**Crystals of space group P3m1: calculated density of states near the Fermi level, degree of spin polarisation near the Fermi level and Fermi velocity**

The density of states near the Fermi level, degree of spin polarisation near the Fermi level and Fermi velocity shown in the table for 9 crystals of space group P3m1 are not measured but computed, using LDA (VWN) as implemented in FLEUR. It should be kept in mind that the geometries come from a prior relaxation with PBEsol.

```
crystal  DOS within 0.2 eV of the Fermi level (states/eV per atom)  degree of spin polarisation (%)  mean Fermi velocity (×10⁵ m/s)
MnCoPt2                                                      2.003                              9.4                             1.9
AlCoCu                                                       0.901                             38.6                             2.6
AlCoIr2                                                      1.126                              2.3                             2.7
AlCoCu2                                                      0.751                             33.5                             3.2
Co2RhMo                                                      1.132                             18.9                             3.2
MnMoSeS                                                      0.760                             12.1                             3.4
MnBiSeS                                                      0.757                             27.4                             3.7
CoCuAg                                                       0.922                             64.7                             3.5
AlCoAg2                                                      0.673                             34.3                             3.8
```

The table suggests that the Fermi velocity runs against the density of states near the Fermi level, so that a higher density of states near the Fermi level generally goes along with a lower Fermi velocity. A counterexample is provided by Co2RhMo, whose density of states near the Fermi level of 1.132 states/eV per atom is higher than the 0.901 states/eV per atom of AlCoCu, while its Fermi velocity (3.2 ×10⁵ m/s) is nevertheless higher than the 2.6 ×10⁵ m/s of AlCoCu. Of all the crystals in the table, AlCoAg2 has the highest Fermi velocity, at 3.8 ×10⁵ m/s, whereas MnCoPt2 has the lowest Fermi velocity, at 1.9 ×10⁵ m/s.